## Net spin moments per atom of crystals that contain platinum from calculation

The following table gives the net spin moments per atom for 16 crystals that contain platinum. These values come from PBEsol calculations carried out in FLEUR. The calculations start from structures previously relaxed with PBE. The mean atomic mass is not a calculated result but follows directly from the chemical formula.

```
crystal,net moment per atom (μB),mean atomic mass (u)
MnFe2Pt9 (P4/mmm),1.08,160
MnPt3 (Cu3Au type),1.05,160
Fe2NiCuPt4 (P4/mmm),1.09,127
FePt (CsCl type),1.73,125
Ni2Cu3PtIr3 (P31m),0.19,120
Fe2Co3Pt3 (P-4m2),1.52,109
ZnCoPdPt (Pmm2),0.59,106
Fe2PdPt (P4/mmm),1.65,103
MnFe2CoPt2 (P2/m),1.96,103
Ni3Pt (Cmmm),0.56,93
FeNi4Pd2Pt (P4mm),0.80,87
Fe2Co2Ni2PdPt (R3m),1.39,81
Fe6NiPt (P4/mmm),2.18,74
Mn6Ni5Pt (P2/m),2.19,68
Al4CoNi2Pt (I4/mmm),0.11,60
Fe4NiPtB6 (Amm2),0.22,45
```

Across these crystals, the net spin moment per atom does not follow the mean atomic mass in any clear way. These calculations do not establish that every listed crystal can be made. Some are known only on paper.